We calculated the volume per atom and formation energy of 8 crystals of space group P4/mmm that contain sulfur with PBE as implemented in VASP 6.6.1, and the values are collected in the table. The mean atomic mass was not calculated but followed directly from the formula of each crystal.

| crystal | volume per atom (Å³) | mean atomic mass (u) | formation energy (eV/atom) |
|---|---|---|---|
| MgSn3Pb2S6 | 24.88 | 82 | -0.584 |
| CaTi2SnS6 | 21.33 | 45 | -1.003 |
| MgPbS2 | 23.17 | 74 | -0.810 |
| Ba2VAlS6 | 21.86 | 54 | -1.234 |
| Ca2CdCuS4 | 20.97 | 48 | -1.086 |
| BaTi2SnS6 | 21.99 | 54 | -1.132 |
| SnPb3S4 | 26.61 | 109 | -0.502 |
| SrTi2SnS6 | 21.61 | 49 | -1.081 |

The volume per atom was largest for SnPb3S4 (26.61 Å³) and smallest for Ca2CdCuS4 (20.97 Å³). Crystals with a higher mean atomic mass generally had a larger volume per atom, although the trend was not strict. Compared with CaTi2SnS6, Ca2CdCuS4 had a higher mean atomic mass (48 u against 45 u) but a smaller volume per atom (20.97 Å³ against 21.33 Å³), contrary to the trend. In the series CaTi2SnS6 21.33 Å³, SrTi2SnS6 21.61 Å³, BaTi2SnS6 21.99 Å³, where only one element changed down a group, the volume per atom increased at each step. For the 3 crystals that contain lead, the volume per atom averaged 24.89 Å³. The other crystals averaged 21.55 Å³.